## Calculated band gap, mean nearest-neighbour distance and formation energy for crystals that contain sodium

For 10 crystals that contain sodium, the band gap, mean nearest-neighbour distance and formation energy were calculated with r2SCAN, using the unnamed plane-wave code. The results are collected in the table that follows. No calculation was needed for the mean atomic mass, which is fixed by the composition of each crystal.

| crystal | structure | band gap (eV) | mean nearest-neighbour distance (Å) | mean atomic mass (u) | formation energy (eV/atom) |
|---|---|---|---|---|---|
| Ba2NaReO6 | Fm-3m | 2.4 | 2.1281 | 57.99 | -2.548 |
| NaBiS2 | Fdd2 | 1.5 | 2.6955 | 74.02 | -0.881 |
| NaAlSi | P4/nmm | 0.0 | 2.7458 | 26.02 | -0.149 |
| Na2CuAgI4 | P-42m | 2.2 | 2.7667 | 90.62 | -0.920 |
| NaSnP | P4/nmm | 0.0 | 2.7775 | 57.56 | -0.079 |
| NaBiS2 | I4_1/amd | 1.1 | 2.8175 | 74.02 | -0.872 |
| NaAu4Sb2 | R-3m | 0.0 | 2.8248 | 150.63 | -0.129 |
| NaBiS2 | R-3m | 1.8 | 2.8595 | 74.02 | -0.896 |
| NaScInHg | P4/nmm | 0.0 | 3.0479 | 95.84 | -0.314 |
| NaSbTe2 | P4/mmm | 0.0 | 3.0656 | 99.99 | -0.428 |

The table points to an inverse tendency: the formation energy mostly declines as the band gap grows.